Here we have calculated the formation energy, shear modulus, volume per atom and elastic constant C11 for 13 crystals of three elements, using vdW-DF-cx as the method and SIESTA as the program, and collected the results in a table.

| crystal | structure | formation energy (eV/atom) | shear modulus (GPa) | volume per atom (Å³) | C11 (GPa) |
|---|---|---|---|---|---|
| Ca3PbO | Pm-3m | -1.7726 | 50 | 22.3 | 116 |
| Sr3PbO | Pm-3m | -1.7166 | 40 | 27.0 | 96 |
| Ba3PbO | Pm-3m | -1.6342 | 28 | 32.2 | 77 |
| KHgCl3 | cubic perovskite | -1.5885 | 13 | 28.2 | 81 |
| ScPdP | half-Heusler | -1.0693 | 42 | 17.6 | 160 |
| NaLi2P | Heusler | -0.5806 | 28 | 15.7 | 70 |
| Li2InPd | F-43m | -0.4434 | 22 | 16.3 | 75 |
| Ta2VP3 | P-6 | -0.3199 | 51 | 16.9 | 199 |
| HgPbTe2 | R-3m | -0.2495 | 15 | 30.8 | 69 |
| LuTlCu2 | Heusler | -0.1509 | 45 | 17.3 | 139 |
| Li2InNi | F-43m | -0.1450 | 29 | 14.9 | 81 |
| Ni2AgSn | Heusler | -0.0255 | 36 | 14.5 | 160 |
| HfSiC2 | P-4m2 | -0.0088 | 41 | 13.1 | 321 |

The shear modulus and the elastic constant C11 generally go up together here: where the shear modulus is higher, the elastic constant C11 is usually higher too. The comparison of NaLi2P with KHgCl3 goes against the trend. Although NaLi2P has the higher shear modulus of the two, 28 GPa rather than 13 GPa, its elastic constant C11 is lower: 70 GPa against 81 GPa. Another case worth looking at is Ca3PbO, whose shear modulus of 50 GPa is higher than the 41 GPa of HfSiC2, while its elastic constant C11 of 116 GPa is nevertheless lower than the 321 GPa we find for HfSiC2.